Crystals that contain germanium: elastic constant C12, formation energy and Debye temperature

Below are the elastic constant C12, formation energy and Debye temperature of 11 crystals that contain germanium. None of these values is measured: each was calculated with MACE-MPA-0, using MACE.

```
crystal      structure  C12 (GPa)  formation energy (eV/atom)  elastic Debye temperature (K)
CaGe2PbO6        Fm-3m     130.30                     -1.8738                          550.7
Sr2OsGeO6        Fm-3m     108.21                     -2.0492                          472.2
KLaGeO4         P4/nmm      72.08                     -2.4651                          439.0
HfGeO4           I-4m2      93.25                     -2.6630                          432.2
Sc2Ga4FeGe2     I4/mmm      40.81                     -0.4477                          342.4
Pd6Si2Ge           P-6     131.29                     -0.6540                          309.1
Pd6SiGeSn          P-6     115.74                     -0.5898                          261.1
Ge3Sn            P-4m2      30.67                      0.0402                          244.4
Ge3Sn3P8          R-3m      56.93                      0.2002                          234.3
Ge2Sn5C3           R3m      61.25                      0.5222                          169.7
TaPt4Ge          P-6m2     254.61                     -0.4053                          140.3
```

Of the crystals in the table, Ge2Sn5C3 has the highest formation energy (0.5222 eV/atom) and HfGeO4 the lowest formation energy (-2.6630 eV/atom). On the whole, the formation energy is lower where the Debye temperature is higher. The trend does not hold everywhere. Compare CaGe2PbO6 and HfGeO4, with a Debye temperature of 550.7 K and 432.2 K respectively. Although CaGe2PbO6 has the higher Debye temperature, its formation energy of -1.8738 eV/atom is higher than the -2.6630 eV/atom found for HfGeO4. Of the crystals in the table, 4 contain oxygen. Their mean formation energy is -2.2628 eV/atom, whereas that of the rest is -0.1906 eV/atom. Not all of these crystals are necessarily obtainable in practice. Some exist only on paper, and calculations like these cannot settle the question.